# Band gap and volume per atom of crystals that contain sodium

For 12 crystals that contain sodium, the table gives band gap and volume per atom. The values come from r2SCAN+D4 calculations that I run in VASP. The mean atomic mass is taken from the formula, not from the calculations.

```
crystal       structure  band gap (eV)  mean atomic mass (u)  volume per atom (Å³)
NaF           rock salt           7.44                  21.0                 11.88
NaHO                R3m           4.42                  13.3                  9.61
NaHO               Pbcm           4.42                  13.3                  9.29
NaI            P6_3/mmc           4.21                  74.9                 40.39
K3NaTe2O6           P-3           3.93                  41.0                 17.95
Na2S       antifluorite           3.17                  26.0                 22.61
NaMgAs           P4/nmm           1.74                  40.7                 22.64
NaAuC2N2            R-3           1.63                  45.3                 16.81
NaInSe2            R-3m           1.49                  73.9                 23.70
NaInCl4            P3m1           0.77                  46.6                 24.37
NaInBr4            P3m1           0.16                  76.2                 27.55
NaTlSe2           I-4m2           0.00                  96.3                 25.87
```

NaF has the largest band gap in the table, 7.44 eV, and NaTlSe2 the smallest, 0.00 eV. Crystals with a higher mean atomic mass mostly have a smaller band gap, though not without exception. NaI and NaMgAs go against this: NaI has the higher mean atomic mass (74.9 u against 40.7 u), yet its band gap is larger, 4.21 eV against 1.74 eV.